The table lists the band gap, ionisation energy and electron affinity of 8 films that contain oxygen, calculated with LDA in GPAW 26.7.0. These calculations use structures previously relaxed with PBEsol.

| crystal | crystal structure | film | band gap (eV) | ionisation energy (eV) | electron affinity (eV) |
|---|---|---|---|---|---|
| SrSb2O6(10-11) | P-31m | 3.5 Å | 1.79 | 6.643 | 4.850 |
| Ga2O3(100) | – | 12 Å, Ga at the surface | 2.17 | 7.383 | 5.209 |
| TiO2(010) | Pbca | 9.2 Å | 2.45 | 8.223 | 5.772 |
| HfO2(010) | P2_12_12 | 5.1 Å | 3.03 | 5.207 | 2.173 |
| TaAlO4(100) | C2/m | 11.6 Å | 3.71 | 8.022 | 4.308 |
| ZrO2(001) | – | 8 Å, O at the surface | 3.76 | 7.464 | 3.704 |
| Zr4HfO10(101) | I4/m | 8.5 Å | 3.84 | 6.668 | 2.824 |
| Y2O3(0001) | P-3m1 | 17.3 Å | 4.22 | 6.687 | 2.468 |

The largest band gap in the table belongs to Y2O3(0001), 4.22 eV, the smallest to SrSb2O6(10-11), 1.79 eV. As a rule, where the band gap is larger, the electron affinity is smaller.

Compare TiO2(010) with SrSb2O6(10-11): band gap 2.45 eV against 1.79 eV, electron affinity 5.772 eV against 4.850 eV. The band gap of TiO2(010) is larger, and still its electron affinity is larger. ZrO2(001) is a further exception: its band gap is larger than that of HfO2(010) (3.76 eV against 3.03 eV), yet its electron affinity is larger (3.704 eV against 2.173 eV).